## Crystals of three elements: mean nearest-neighbour distance and formation energy

I ran TPSS calculations in VASP on 10 crystals of three elements to get their mean nearest-neighbour distance and formation energy. The table gives the results. I did not calculate the mean atomic mass. It comes from the chemical formula alone.

```
crystal           mean atomic mass (u)  mean nearest-neighbour distance (Å)  formation energy (eV/atom)
Pb4SeS3 (Pm-3m)                  125.5                               3.0156                     −0.5665
SiGeO4 (I4_1md)                   27.5                               1.7964                     −2.1962
GaInO3 (C2/m)                     46.5                               1.9852                     −1.6919
GeSnO4 (I4_1md)                   42.6                               1.9349                     −1.7079
In4Au3Sn2 (P3m1)                 143.1                               2.8677                     −0.1616
NbMoN (P3m1)                      67.6                               2.1423                     −0.4168
TaSiC2 (P3m1)                     58.3                               1.9605                      0.0445
Al3GaOs2 (C2)                     88.5                               2.5847                     −0.4790
SrSO3 (P2_1/m)                    33.5                               1.7627                     −2.1742
SiGeO4 (P-42_1m)                  27.5                               1.8021                     −2.2041
```

The highest formation energy here belongs to TaSiC2, at 0.0445 eV/atom. At the other end is SiGeO4 (P-42_1m), with −2.2041 eV/atom. On the whole, the mean atomic mass is higher where the formation energy is higher. Compare TaSiC2 with Pb4SeS3: the first has the higher formation energy (0.0445 eV/atom against −0.5665 eV/atom) and still the lower mean atomic mass (58.3 u against 125.5 u). For the 5 entries that contain oxygen, the mean formation energy comes to −1.9949 eV/atom, compared with −0.3159 eV/atom for all others.